Computed volume per atom and density across crystals that contain carbon

We report the volume per atom and density of 9 crystals that contain carbon, calculated at the PET-OMat-S level with UPET. Unlike the other columns, the mean atomic mass comes from the formula alone.

| crystal | structure | volume per atom (Å³) | density (g/cm³) | mean atomic mass (u) |
|---|---|---|---|---|
| HfTa2W2MoC6 | Pm | 11.0 | 13.489 | 89.7 |
| TaNbWC3 | P-62m | 11.9 | 11.472 | 82.3 |
| Hf2MoCN2 | P3m1 | 11.4 | 11.942 | 82.2 |
| Zr2Ge3Sn2C | R3m | 25.2 | 5.355 | 81.2 |
| ZrHf2BCN | Pc | 12.9 | 10.410 | 80.8 |
| TaSiC2 | Pm | 12.4 | 7.809 | 58.3 |
| Zr7HfC5N3 | Cm | 12.6 | 7.544 | 57.4 |
| Si5Ge3SnC3 | Pm | 15.6 | 4.545 | 42.8 |
| Ti3NbAl2C2 | P3m1 | 14.2 | 4.597 | 39.3 |

Densities range from 4.545 g/cm³ for Si5Ge3SnC3 to 13.489 g/cm³ for HfTa2W2MoC6. Where the density is higher, the volume per atom is usually smaller. Compared with Si5Ge3SnC3, Zr2Ge3Sn2C has a higher density (5.355 g/cm³ versus 4.545 g/cm³) and yet a larger volume per atom (25.2 Å³ versus 15.6 Å³). Heavier atoms explain why Zr2Ge3Sn2C is denser than Si5Ge3SnC3 although each atom occupies more volume. Its mean atomic mass is 81.2 u, compared with 42.8 u, and density is mean atomic mass over volume per atom. The 4 crystals that contain hafnium have a mean density of 10.846 g/cm³, the others 6.756 g/cm³.